# Table of band gaps for crystals that contain zinc

Calculations with HSE06 in the unnamed plane-wave code gave the band gaps of 9 crystals that contain zinc shown in the table. Crystal structures were relaxed with PBEsol before these calculations. Unlike the other columns, mean atomic mass does not come from the calculations but from the formula.

```
crystal            band gap (eV)  mean atomic mass (u)
Mg3Zn2O5 (R-3m)              4.7                  28.4
ZnS (R3m)                    3.5                  48.7
MgZn7O8 (Amm2)               2.7                  38.1
MgZn4Se4S (R3m)              2.6                  63.4
NaZnP (P4/nmm)               1.8                  39.8
Zn2CdHgS4 (P3m1)             1.7                  71.5
SrZnTeO (Cmcm)               1.3                  74.1
NaScZn4P4 (P2/m)             0.7                  45.3
Zn2Cd2TeS3 (P3m1)            0.4                  72.4
```

Band gap ranges from 0.4 eV for Zn2Cd2TeS3 to 4.7 eV for Mg3Zn2O5. In most cases, the larger the band gap, the lower the mean atomic mass. One exception: band gap is 3.5 eV for ZnS and 1.8 eV for NaZnP, while mean atomic mass is 48.7 u for ZnS and 39.8 u for NaZnP, so the mean atomic mass of ZnS is higher despite its larger band gap. Another case: MgZn4Se4S has a larger band gap than NaScZn4P4 (2.6 eV vs. 0.7 eV), while the mean atomic mass of MgZn4Se4S (63.4 u) is higher than that of NaScZn4P4 (45.3 u). Crystals that contain magnesium (3 entries) have a mean band gap of 3.3 eV, the others one of 1.6 eV.